For 10 point defects in crystals that contain cobalt, the substitution energy, change in volume per atom and distance to the site's neighbours were calculated with SevenNet-l3i5, using SevenNet 0.13.0, and are summarised in the table.

```
crystal,crystal structure,defect,substitution energy (eV),change in volume (%),mean distance to neighbours (Å)
BeCo,CsCl type,"Fe-doped, cell of 32 atoms",1.222,1.553,2.3300
CoCu2SnS4,I-42m,"Sb-doped, cell of 32 atoms",1.054,3.872,2.6325
CoNi3Si2,Pmc2_1,"As-doped, cell of 24 atoms",1.046,1.783,2.4448
Li2FeCoP2,P-4m2,"Ni-doped, cell of 24 atoms",0.692,-4.334,2.6689
MnGaCo2,Heusler,"Fe-doped, cell of 32 atoms",0.497,0.296,2.5008
Mn2GaTlCo4,R-3m,"Fe-doped, cell of 32 atoms",0.208,0.170,2.7274
HfCo2,cubic Laves,"Fe-doped, cell of 24 atoms",0.007,0.452,2.4226
Co3NiSi8,Pmmm,"Fe-doped, cell of 24 atoms",-0.022,-0.198,2.3234
Fe2CoNi5,Pmmm,"Cr-doped, cell of 32 atoms",-0.050,-0.043,2.4757
NbCo3,P6_3/mmc,"Ti-doped, cell of 24 atoms",-0.396,-0.560,2.5701
```

Crystals with a larger change in volume per atom tend to have a higher substitution energy as well, though not without exceptions. One departure from this is found for Fe-doped HfCo2 compared with Ni-doped Li2FeCoP2. The change in volume per atom is larger for Fe-doped HfCo2 (0.452 % against -4.334 %), but the substitution energy is lower (0.007 eV against 0.692 eV). The defects are neutral, and their energies are given for atoms exchanged with the pure elements.